**Mean nearest-neighbour distance and surface energy of films with (11-20) faces that contain oxygen**

So what we're looking at is mean nearest-neighbour distance and surface energy for 6 films with (11-20) faces that contain oxygen, all calculated with rigid-ion Morse in LAMMPS 22 Jul 2025.

| crystal | crystal structure | film | mean nearest-neighbour distance (Å) | surface energy (J/m²) |
|---|---|---|---|---|
| Al2O3(11-20) | R-3 | 4.8 Å | 1.6959 | 2.41 |
| MgSnO3(11-20) | R-3 | 8.0 Å | 1.9831 | 1.92 |
| MgGeO3(11-20) | R-3 | 5.0 Å | 1.8192 | 1.82 |
| MgZn2O3(11-20) | P3m1 | 9.7 Å | 1.9336 | 1.28 |
| MgZnO2(11-20) | P-6m2 | 5.3 Å | 1.9890 | 1.15 |
| BaSrO2(11-20) | R-3m | 9.6 Å | 2.5739 | 1.01 |

For mean nearest-neighbour distance, the two ends are BaSrO2(11-20) at 2.5739 Å and Al2O3(11-20) at 1.6959 Å. Now compare surface energy with mean nearest-neighbour distance: crystals with a higher surface energy mostly have a smaller mean nearest-neighbour distance. If you compare MgSnO3(11-20) with MgGeO3(11-20), it goes against the trend. MgSnO3(11-20) has the higher surface energy (1.92 J/m² against 1.82 J/m²), and still its mean nearest-neighbour distance (1.9831 Å) is larger than that of MgGeO3(11-20) (1.8192 Å).